### Calculated density, volume per atom, minimum optical phonon frequency and band gap for crystals that contain gallium

Let's look at 10 crystals that contain gallium. We use the unnamed code with PBEsol to calculate their density, volume per atom, minimum optical phonon frequency and band gap, and the table sums them up.

| crystal | structure | density (g/cm³) | volume per atom (Å³) | min. optical phonon at Γ (cm⁻¹) | band gap (eV) |
|---|---|---|---|---|---|
| GaCu2 | I4/mmm | 8.771 | 12.4 | 168.90 | 0.00 |
| GaBiTeO6 | P312 | 7.202 | 12.9 | 104.96 | 2.22 |
| GaIn3Sb4 | R3m | 5.648 | 33.1 | 28.08 | 0.00 |
| Sc4Ga3N7 | C2/m | 5.527 | 10.5 | 43.13 | 0.61 |
| Ga3InBAs5 | R3m | 5.388 | 21.9 | 36.35 | 0.00 |
| ScGa2InSe6 | Imm2 | 5.217 | 24.6 | −144.89 | 0.00 |
| AgGaS2 | R-3m | 5.024 | 20.0 | 55.16 | 0.76 |
| Al3GaIn2Sb6 | P3m1 | 4.987 | 30.8 | 25.40 | 0.00 |
| GaCuS2 | I-42d | 4.486 | 18.3 | 83.63 | 0.80 |
| GaS | Pnnm | 3.846 | 22.0 | 62.37 | 1.86 |

When the minimum optical phonon frequency goes up, the volume per atom mostly goes down. One exception shows up with GaCuS2 and Sc4Ga3N7: GaCuS2 has the higher minimum optical phonon frequency (83.63 cm⁻¹ against 43.13 cm⁻¹), and still its volume per atom is larger, 18.3 Å³ against 10.5 Å³. Of all these crystals, Sc4Ga3N7 shows the smallest volume per atom at 10.5 Å³, while GaIn3Sb4 reaches 33.1 Å³, the largest volume per atom here. The 4 crystals that contain indium have a mean volume per atom of 27.6 Å³, and the others have one of 16.0 Å³.

The table lists the phonon frequencies, and a minus sign marks an imaginary one. Any imaginary frequency tells us this form of the structure is unstable.